We calculate the volume per atom, Fermi velocity and density of states near the Fermi level of 11 crystals that contain lithium with TPSS in VASP, and the table below gives the results. The column of mean atomic masses needs no calculation, since the formula fixes it.

```
crystal   structure  volume per atom (Å³)  mean Fermi velocity (×10⁵ m/s)  mean atomic mass (u)  DOS within 0.2 eV of the Fermi level (states/eV per atom)
LiBi           R-3m                23.688                           9.753                107.96                                                       0.36
LiBi         P4/mmm                23.318                          13.652                107.96                                                       0.32
LiBi      CsCl type                22.996                          14.119                107.96                                                       0.34
LiAuSn2       P-3m1                22.644                           9.762                110.33                                                       0.35
Li2AuSn       F-43m                17.231                          10.606                 82.39                                                       0.25
LiGaInPt      F-43m                16.197                          10.962                 96.64                                                       0.23
LiGaCdPt      F-43m                15.851                          10.853                 96.04                                                       0.29
LiAl          Fd-3m                15.725                           5.545                 16.96                                                       0.16
LiAg      CsCl type                15.297                          10.131                 57.41                                                       0.30
LiGaAuPt      F-43m                15.283                          10.104                117.18                                                       0.33
LiGaAgPt      F-43m                15.129                           9.963                 94.90                                                       0.33
```

LiBi (R-3m) has the highest density of states near the Fermi level in the table, 0.36 states/eV per atom, and LiAl has the lowest density of states near the Fermi level, 0.16 states/eV per atom. As a tendency, the table pairs a higher mean atomic mass with a higher density of states near the Fermi level. The tendency does not hold for LiGaInPt and LiAg. Although LiGaInPt has the higher mean atomic mass of the two, 96.64 u against 57.41 u, its density of states near the Fermi level of 0.23 states/eV per atom is lower than the 0.30 states/eV per atom of LiAg.